The following table holds calculated values of the density of states near the Fermi level and work function for 17 films with (010) faces. The calculations were done with PBE in SIESTA. The calculations were done on structures that had previously been relaxed with LDA.

```
crystal         crystal structure                     film  DOS within 0.2 eV of the Fermi level (states/eV per atom)  work function (eV)
BaSrCuO3(010)                Imm2                    6.0 Å                                                        0.3                2.69
Zr2Ti3Si5(010)                  –  10 Å, Zr at the surface                                                        0.7                2.70
Hf2Ti3Si5(010)                  –  10 Å, Hf at the surface                                                        0.6                3.06
Ti3AlCu2(010)                Pmmn                   16.7 Å                                                        0.8                3.26
TiSi(010)                       –  10 Å, Ti at the surface                                                        0.7                3.36
TiSiGe(010)                  Fdd2                   10.7 Å                                                        0.6                3.68
Ti3Mo2Si5(010)                  –  10 Å, Mo at the surface                                                        0.9                4.02
Ni2SiGe(010)               Pmc2_1                   11.2 Å                                                        0.5                4.17
NbMo5(010)                   Cmmm                   13.3 Å                                                        0.7                4.20
TiTaNbMo3(010)               Cmm2                    9.1 Å                                                        1.0                4.21
W3Si4Ge2(010)                C2/m                    9.1 Å                                                        0.5                4.22
TiTaWMo(010)                 Cmm2                    4.5 Å                                                        1.0                4.30
MnNiP(010)                   Pnma                    6.9 Å                                                        0.8                4.37
TaNbW2O8(010)                Cmmm                   10.4 Å                                                        0.5                4.58
NiPdSiGe(010)              Pmn2_1                    5.5 Å                                                        0.6                4.58
IrWO4(010)                   Cmmm                    6.6 Å                                                        0.8                5.07
Pt2TeSeS2(010)                 Cm                    7.5 Å                                                        0.6                5.07
```

No clear tendency is found when the density of states near the Fermi level is compared with the work function in this set. Although their work functions are nearly the same, 2.69 eV for BaSrCuO3(010) and 2.70 eV for Zr2Ti3Si5(010), the two differ clearly in density of states near the Fermi level: 0.3 states/eV per atom for BaSrCuO3(010), 0.7 states/eV per atom for Zr2Ti3Si5(010). For the 8 crystals that contain titanium, the mean work function is 3.57 eV. For the remaining ones, it is 4.33 eV.